Table of densities of states near the Fermi level for crystals of three elements

For 13 crystals of three elements, the densities of states near the Fermi level were calculated with LDA+SOC in VASP 6.6.1 and are given in the table. Structures had been relaxed with PBEsol before these calculations. The mean atomic mass column follows directly from each formula.

\begin{tabular}{lrrr}
\hline
crystal & structure & mean atomic mass (u) & DOS within 0.2 eV of the Fermi level (states/eV per atom) \\
\hline
Fe2CoNi & I4/mmm & 57 & 1.52 \\
Fe2CoPt & I4/mmm & 91 & 1.39 \\
Ti2Al5Co & P4/mmm & 36 & 0.68 \\
ScNbPb4 & I422 & 161 & 0.68 \\
TiIrSi2 & Pmc2\_1 & 74 & 0.62 \\
TaNbP2 & P-6m2 & 84 & 0.59 \\
La3InN & Pm-3m & 109 & 0.51 \\
TiTa3C4 & P4/mmm & 80 & 0.33 \\
HfTa3C4 & P4/mmm & 96 & 0.31 \\
Ta3NbC4 & P4/mmm & 85 & 0.31 \\
Zr2HfN3 & P-3m1 & 67 & 0.31 \\
Zr4C3N & R-3m & 52 & 0.17 \\
SiGe2Pb & R3m & 95 & 0.14 \\
\hline
\end{tabular}

Knowing the density of states near the Fermi level of a crystal in this table says little about its mean atomic mass.